**Crystals of the Cu3Au type, calculated lattice parameter a, bulk modulus and Young's modulus**

Lattice parameter a, bulk modulus and Young's modulus were calculated for 14 crystals of the Cu3Au type with PBE in CP2K and are collected below.

| crystal | a (Å) | bulk modulus (GPa) | Young's modulus (GPa) |
|---|---|---|---|
| Li3Sc | 4.43 | 22.01 | 16 |
| Pd3Ge | 3.95 | 155.72 | 140 |
| LaIn3 | 4.81 | 48.88 | 68 |
| HgPd3 | 4.06 | 142.02 | 93 |
| ScPd3 | 4.01 | 146.94 | 163 |
| YIn3 | 4.66 | 53.54 | 63 |
| RhRu3 | 3.83 | 297.88 | 484 |
| Ti3Zn | 4.02 | 109.55 | 136 |
| NbRu3 | 3.91 | 268.61 | 334 |
| CdPt3 | 4.05 | 190.76 | 153 |
| VZn3 | 3.83 | 116.66 | 164 |
| LaPb3 | 4.99 | 46.90 | 50 |
| ZrHg3 | 4.45 | 83.66 | 71 |
| LaPd3 | 4.25 | 107.64 | 121 |

The lattice parameter a of Pd3Ge (3.95 Å) is close to that of NbRu3 (3.91 Å), but their Young's modulus values are 140 GPa and 334 GPa. Where the lattice parameter a is larger, the Young's modulus is mostly lower. LaIn3 and Li3Sc go against the trend. Lattice parameter a: 4.81 Å and 4.43 Å. Young's modulus: 68 GPa and 16 GPa, so the Young's modulus of LaIn3 is higher. 3 crystals contain lanthanum. Their mean lattice parameter a is 4.68 Å, against 4.11 Å for the rest.